**Sheets that contain cobalt: density of states near the Fermi level, work function and mean nearest-neighbour distance**

The table below lists the density of states near the Fermi level, work function and mean nearest-neighbour distance of 10 sheets that contain cobalt, all calculated with rev-vdW-DF2 in VASP 6.6.1.

| crystal | form | DOS within 0.2 eV of the Fermi level (states/eV per atom) | work function (eV) | mean nearest-neighbour distance (Å) |
|---|---|---|---|---|
| CoSb2Te4 | 2 layers | 0.485 | 4.22 | 2.841 |
| CoBi2Se4 | 2 layers | 0.355 | 4.80 | 2.703 |
| CoNiI4 | 2 layers | 0.693 | 4.99 | 2.657 |
| CoI2 | parallel, I over I | 0.830 | 4.79 | 2.647 |
| CoTe2 | parallel, Te over a deeper Te | 0.575 | 5.04 | 2.535 |
| CoSnCl6 | 2 layers | 0.822 | 6.53 | 2.419 |
| CoMoSe2S2 | 2 layers | 0.751 | 5.05 | 2.337 |
| CoSBr | 2 layers | 0.303 | 5.89 | 2.287 |
| CoPS3 | single layer | 0.348 | 4.93 | 2.151 |
| CoO2 | 4 layers | 0.874 | 7.93 | 1.867 |

The mean nearest-neighbour distance and the work function broadly run against each other here. Where the mean nearest-neighbour distance is larger, the work function is mostly smaller. An example that breaks the trend is CoSnCl6, which has a larger mean nearest-neighbour distance than CoPS3 (2.419 Å and 2.151 Å) but a work function that is larger (6.53 eV and 4.93 eV). The mean nearest-neighbour distance spans the range from 1.867 Å for CoO2 to 2.841 Å for CoSb2Te4.